Computed mean nearest-neighbour distance and surface energy in films with (110) faces that contain zinc

Here you find 8 films with (110) faces that contain zinc with their mean nearest-neighbour distance and surface energy, all calculated with PET-MAD-S 1.6 using UPET 0.3.1.

```json
[
  {"crystal": "BaHfZn2(110)", "crystal structure": "P4/mmm", "film": "5.0 Å", "mean nearest-neighbour distance (Å)": 2.866, "surface energy (J/m²)": 0.84},
  {"crystal": "BaZnPdSb2(110)", "crystal structure": "P4/nmm", "film": "4.8 Å", "mean nearest-neighbour distance (Å)": 2.824, "surface energy (J/m²)": 0.62},
  {"crystal": "Ti2ZnSi(110)", "crystal structure": "Pmmm", "film": "6.7 Å", "mean nearest-neighbour distance (Å)": 2.682, "surface energy (J/m²)": 1.86},
  {"crystal": "ZnCuSn(110)", "crystal structure": "Fmmm", "film": "6.8 Å", "mean nearest-neighbour distance (Å)": 2.557, "surface energy (J/m²)": 0.83},
  {"crystal": "ZnNi(110)", "crystal structure": "P4/mmm", "film": "5.8 Å", "mean nearest-neighbour distance (Å)": 2.442, "surface energy (J/m²)": 1.85},
  {"crystal": "ZnS(110)", "crystal structure": "zinc blende", "film": "5.7 Å", "mean nearest-neighbour distance (Å)": 2.272, "surface energy (J/m²)": 0.58},
  {"crystal": "BaZnF4(110)", "crystal structure": "Cmc2_1", "film": "12.1 Å", "mean nearest-neighbour distance (Å)": 2.081, "surface energy (J/m²)": 0.65},
  {"crystal": "ZnO(110)", "crystal structure": "rock salt", "film": "7.5 Å", "mean nearest-neighbour distance (Å)": 2.052, "surface energy (J/m²)": 1.81}
]
```

Among these crystals, knowing the mean nearest-neighbour distance tells me little about the surface energy.